Maximum gap near the Fermi level, maximum shift of a host atom and defect formation energy for a set of point defects in crystals that contain zinc

Below are the maximum gap near the Fermi level, maximum shift of a host atom and defect formation energy of 13 point defects in crystals that contain zinc. The values are results of PBEsol calculations carried out with VASP.

| crystal | crystal structure | defect | max. gap near the Fermi level (eV) | max. shift of a host atom (Å) | defect formation energy (eV) |
|---|---|---|---|---|---|
| Zn3Cd3SeS5 | P3m1 | Zn-on-Cd antisite (site 3 of 3), cell of 36 atoms | 0.5 | 0.17 | -0.5 |
| MgZn4CdO6 | Cm | Mg-on-Zn antisite (site 3 of 4), cell of 24 atoms | 0.8 | 0.01 | -2.5 |
| Zn2TeS | R3m | Zn vacancy (next to 3 S and 1 Te), cell of 27 atoms | 1.0 | 0.28 | 1.9 |
| ZnCd3Se2S2 | P3m1 | S vacancy (next to 1 Cd and 3 Zn), cell of 31 atoms | 1.0 | 0.87 | 2.9 |
| Zn2TeSe | R3m | Te vacancy, +0.5% biaxial strain in the (0001) plane, cell of 27 atoms | 1.1 | 0.76 | 2.7 |
| MgZn3O4 | Amm2 | Mg-on-Zn antisite (site 1 of 2), cell of 32 atoms | 1.2 | 0.01 | -2.4 |
| Zn3SeS2 | R3m | Se vacancy, cell of 23 atoms | 1.3 | 0.47 | 3.3 |
| Zn2BeCd3S6 | P3m1 | Zn-on-Cd antisite (site 2 of 3), cell of 36 atoms | 1.4 | 0.19 | -0.6 |
| MgZnCd2S4 | P3m1 | Cd-on-Zn antisite, +0.5% biaxial strain in the (0001) plane, cell of 32 atoms | 1.5 | 0.15 | 0.2 |
| Mg5ZnO6 | Cmmm | O vacancy (site 2 of 4), cell of 23 atoms | 1.6 | 0.02 | 6.9 |
| MgZnO2 | Cm | Mg vacancy (site 2 of 3), cell of 35 atoms | 1.9 | 0.34 | 8.4 |
| ZnS | wurtzite | Zn vacancy, cell of 35 atoms | 2.2 | 0.10 | 4.1 |
| Mg3ZnO4 | R-3m | Zn vacancy, cell of 31 atoms | 3.6 | 0.10 | 5.4 |

With 3.6 eV, the Zn vacancy in Mg3ZnO4 has the largest maximum gap near the Fermi level in the table, while the Zn-on-Cd antisite in Zn3Cd3SeS5 has the smallest, 0.5 eV. The defect formation energy and the maximum gap near the Fermi level tend to increase together: crystals with a higher defect formation energy mostly have a larger maximum gap near the Fermi level.

The trend is broken by the S vacancy in ZnCd3Se2S2 and the Zn-on-Cd antisite in Zn2BeCd3S6. With 2.9 eV, the S vacancy in ZnCd3Se2S2 has a higher defect formation energy than the Zn-on-Cd antisite in Zn2BeCd3S6 with -0.6 eV, but the maximum gap near the Fermi level of the S vacancy in ZnCd3Se2S2 (1.0 eV) is smaller than that of the Zn-on-Cd antisite in Zn2BeCd3S6 (1.4 eV). The 4 crystals that contain selenium have a mean maximum gap near the Fermi level of 1.0 eV. For the others, the mean is 1.7 eV.

All defects are taken as neutral. Their energies refer to atoms exchanged with the pure elements.